### Calculated values: refractive index, birefringence and band gap of crystals that contain nitrogen

We calculated the refractive index, birefringence and band gap of 8 crystals that contain nitrogen with AM05 in VASP. The table collects the results. The calculations use structures previously relaxed with PBE.

\begin{tabular}{lrrrr}
\hline
crystal & structure & long-wavelength refractive index & birefringence, extraordinary less ordinary index & band gap (eV) \\
\hline
AlBN2 & P3m1 & 2.22 & -0.002 & 4.1 \\
Si3N4 & I-43d & 2.18 & 0.000 & 3.9 \\
GaAlN2 & P3m1 & 2.27 & 0.042 & 2.7 \\
ScAlN2 & P3m1 & 2.43 & -0.004 & 3.2 \\
ScGa2N3 & P6\_3mc & 2.53 & -0.022 & 2.1 \\
Ge2SiN4 & I-42d & 2.32 & -0.009 & 2.4 \\
Ge3N4 & I-43d & 2.41 & 0.000 & 1.6 \\
AlGa2N3 & P6\_3mc & 2.33 & 0.036 & 2.4 \\
\hline
\end{tabular}

The crystals with a higher refractive index mostly have a smaller band gap. ScAlN2 runs against this tendency: its refractive index is higher than that of Ge2SiN4 (2.43 vs. 2.32), but its band gap is larger (3.2 eV vs. 2.4 eV). The refractive index ranges from 2.18 for Si3N4 to 2.53 for ScGa2N3.